**Table of mean nearest-neighbour distance, work function and net spin moment per atom for films that contain copper**

Calculated mean nearest-neighbour distance, work function and net spin moment per atom are given below for 6 films that contain copper. All values were obtained with PBEsol using Quantum ESPRESSO 7.5.

| crystal | crystal structure | film | mean nearest-neighbour distance (Å) | work function (eV) | net moment per atom (μB) |
|---|---|---|---|---|---|
| CoCu(10-10) | NiAs type | 8.5 Å | 2.407 | 4.9 | 0.83 |
| Co2NiCu2(001) | Immm | 18.6 Å | 2.427 | 4.4 | 0.76 |
| CrCuS2(11-20) | R3m | 5.2 Å | 2.231 | 5.0 | 0.75 |
| CuRu3(111) | Cu3Au type | 8.6 Å | 2.560 | 5.2 | 0.27 |
| NiCu(100) | C2/m | 16.2 Å | 2.437 | 5.2 | 0.11 |
| BaSrCuO3(001) | – | 13 Å, Sr at the surface | 2.154 | 2.3 | 0.02 |

There is a broad tendency for the mean nearest-neighbour distance and the work function to rise together, with some exceptions. Co2NiCu2(001) does not follow this pattern: its mean nearest-neighbour distance is larger than that of CrCuS2(11-20) (2.427 Å against 2.231 Å), yet its work function is smaller (4.4 eV against 5.0 eV).